Calculated values of Poisson's ratio and elastic constant C44 are given for 10 crystals of space group Fm-3m that contain oxygen. All calculations were carried out in GPAW 26.7.0 at the PBEsol level.

```
crystal	Poisson's ratio	C44 (GPa)
SrTi2PbO6	0.261	106.1
SrCaTi2O6	0.248	105.7
Ba2TiNbO6	0.252	104.7
Ca2NbAlO6	0.255	103.0
SrMgTi2O6	0.264	95.5
Ba2YTaO6	0.260	70.8
Sr2LuFeO6	0.294	59.7
Sr2SnPbO6	0.282	54.6
Ba2CaMoO6	0.271	54.0
Sr2CaMoO6	0.372	14.0
```

Of the crystals listed, SrTi2PbO6 has the highest elastic constant C44, 106.1 GPa, and Sr2CaMoO6 has the lowest elastic constant C44, 14.0 GPa. The Poisson's ratios roughly run against the elastic constants C44, with the lower Poisson's ratios found mostly among the crystals of higher elastic constant C44. A counterexample is SrTi2PbO6, whose elastic constant C44 (106.1 GPa) is higher than that of Ba2TiNbO6 (104.7 GPa) but whose Poisson's ratio (0.261) is higher than the value for Ba2TiNbO6 (0.252). A further exception is found for Sr2LuFeO6 and Ba2CaMoO6: Sr2LuFeO6 has the higher elastic constant C44 (59.7 GPa against 54.0 GPa), yet its Poisson's ratio is higher than that of Ba2CaMoO6 (0.294 against 0.271). A mean elastic constant C44 of 103.0 GPa is obtained for the 4 crystals that contain titanium, compared with 59.4 GPa for the others.